### Computed change in volume per atom, maximum gap near the Fermi level and distance to the site's neighbours of silicon-doped crystals

The values below were calculated, not measured. They cover change in volume per atom, maximum gap near the Fermi level and distance to the site's neighbours for 10 silicon-doped crystals and were obtained with r2SCAN in the unnamed code.

```json
[
  {"crystal": "Al2Os", "crystal structure": "I4/mmm", "defect": "Si-doped, −1.6% biaxial strain in the (001) plane, cell of 48 atoms", "change in volume (%)": -0.29, "max. gap near the Fermi level (eV)": 0.51, "mean distance to neighbours (Å)": 2.7808},
  {"crystal": "In3CuP2Te2", "crystal structure": "P-4m2", "defect": "Si-doped, cell of 32 atoms", "change in volume (%)": 0.38, "max. gap near the Fermi level (eV)": 0.42, "mean distance to neighbours (Å)": 2.5545},
  {"crystal": "BSb", "crystal structure": "zinc blende", "defect": "Si-doped, cell of 32 atoms", "change in volume (%)": 2.75, "max. gap near the Fermi level (eV)": 0.51, "mean distance to neighbours (Å)": 2.5218},
  {"crystal": "Ga7Sb3As3P", "crystal structure": "P1", "defect": "Si-doped, cell of 28 atoms", "change in volume (%)": 0.99, "max. gap near the Fermi level (eV)": 0.60, "mean distance to neighbours (Å)": 2.4893},
  {"crystal": "Al3Ga2As5", "crystal structure": "R3m", "defect": "Si-doped, cell of 30 atoms", "change in volume (%)": 0.23, "max. gap near the Fermi level (eV)": 0.97, "mean distance to neighbours (Å)": 2.4109},
  {"crystal": "Al4Ga4As3P5", "crystal structure": "Cm", "defect": "Si-doped, cell of 32 atoms", "change in volume (%)": 0.70, "max. gap near the Fermi level (eV)": 1.35, "mean distance to neighbours (Å)": 2.4049},
  {"crystal": "ZnGeAs2", "crystal structure": "I-42d", "defect": "Si-doped, cell of 32 atoms", "change in volume (%)": -0.37, "max. gap near the Fermi level (eV)": 0.57, "mean distance to neighbours (Å)": 2.3884},
  {"crystal": "Al3Ga4As5P2", "crystal structure": "R3m", "defect": "Si-doped, cell of 42 atoms", "change in volume (%)": -0.01, "max. gap near the Fermi level (eV)": 1.28, "mean distance to neighbours (Å)": 2.3813},
  {"crystal": "Ga2InP3", "crystal structure": "I-4m2", "defect": "Si-doped, cell of 30 atoms", "change in volume (%)": -2.05, "max. gap near the Fermi level (eV)": 1.80, "mean distance to neighbours (Å)": 2.2827},
  {"crystal": "AuPS4", "crystal structure": "I-4", "defect": "Si-doped, cell of 24 atoms", "change in volume (%)": 1.10, "max. gap near the Fermi level (eV)": 1.34, "mean distance to neighbours (Å)": 2.1528}
]
```

The largest change in volume per atom was found for Si-doped BSb, at 2.75 %. The smallest change in volume per atom was that of Si-doped Ga2InP3, at -2.05 %. No clear relation between change in volume per atom and distance to the site's neighbours was found in this table.